The density and mean nearest-neighbour distance of crystals of space group R-3m that contain platinum, calculated

The table gives density and mean nearest-neighbour distance for 12 crystals of space group R-3m that contain platinum, calculated with SevenNet-l3i5 in SevenNet 0.13.0. Unlike the other columns, mean atomic mass follows from the formula alone.

| crystal | density (g/cm³) | mean atomic mass (u) | mean nearest-neighbour distance (Å) |
|---|---|---|---|
| AuPt | 19.364 | 196.0 | 2.8599 |
| AuPt4 | 20.045 | 195.5 | 2.8138 |
| NiPt4 | 18.853 | 167.8 | 2.6683 |
| PtTe | 11.328 | 161.3 | 2.6285 |
| AgPt | 15.188 | 151.5 | 2.8284 |
| CuPt | 15.321 | 129.3 | 2.6652 |
| FeNi4Pt2 | 12.700 | 97.3 | 2.5294 |
| Ni3Pt | 12.274 | 92.8 | 2.5121 |
| FeNi2Pt | 12.231 | 92.1 | 2.4858 |
| Cu4Pt | 11.512 | 89.9 | 2.5667 |
| CoPtO2 | 11.244 | 71.5 | 1.9424 |
| CoPtSi4 | 7.123 | 61.1 | 2.3123 |

Of the crystals listed, AuPt has the largest mean nearest-neighbour distance (2.8599 Å). The smallest belongs to CoPtO2 (1.9424 Å). As a rule, though with exceptions, a crystal with a higher mean atomic mass here also has a larger mean nearest-neighbour distance. NiPt4 goes against this. Its mean atomic mass is higher than that of AgPt (167.8 u against 151.5 u), yet its mean nearest-neighbour distance is smaller (2.6683 Å against 2.8284 Å). The same holds for Ni3Pt compared with Cu4Pt. The mean atomic mass of Ni3Pt, 92.8 u, is higher than the 89.9 u of Cu4Pt, yet its mean nearest-neighbour distance, 2.5121 Å, is smaller than 2.5667 Å.